For 6 point defects in crystals that contain cadmium, the distance to the site's neighbours and change in volume per atom given here were obtained from PBEsol calculations carried out with the unnamed plane-wave code.

\begin{tabular}{lrrrr}
\hline
crystal & crystal structure & defect & mean distance to neighbours (Å) & change in volume (\%) \\
\hline
ThCd2 & P6/mmm & 16.7\% In & 2.92 & 1.295 \\
CdSbO3 & R3 & In-doped, cell of 40 atoms & 2.18 & -0.039 \\
CaCdC2O6 & R-3 & Lu-doped, cell of 40 atoms & 2.23 & 1.165 \\
Cd3As2 & P4\_2/nmc & Te-doped, cell of 40 atoms & 3.00 & 1.767 \\
Mg2ZnCdO4 & P3m1 & F-doped, cell of 32 atoms & 2.23 & 1.764 \\
CdS & rock salt & 12.5\% Sb & 2.73 & 2.343 \\
\hline
\end{tabular}

The change in volume per atom ranges from −0.039 % for In-doped CdSbO3 up to 2.343 % for CdS with 12.5% Sb. The distance to the site's neighbours and the change in volume per atom tend to rise together: where the distance to the site's neighbours is larger, the change in volume per atom is mostly larger too. ThCd2 with 16.7% In and F-doped Mg2ZnCdO4 go against this: ThCd2 with 16.7% In has the larger distance to the site's neighbours of the two (2.92 Å against 2.23 Å), yet its change in volume per atom is smaller (1.295 % against 1.764 %). Averaged over the 3 entries that contain oxygen, the change in volume per atom is 0.963 %, compared with 1.802 % for the rest.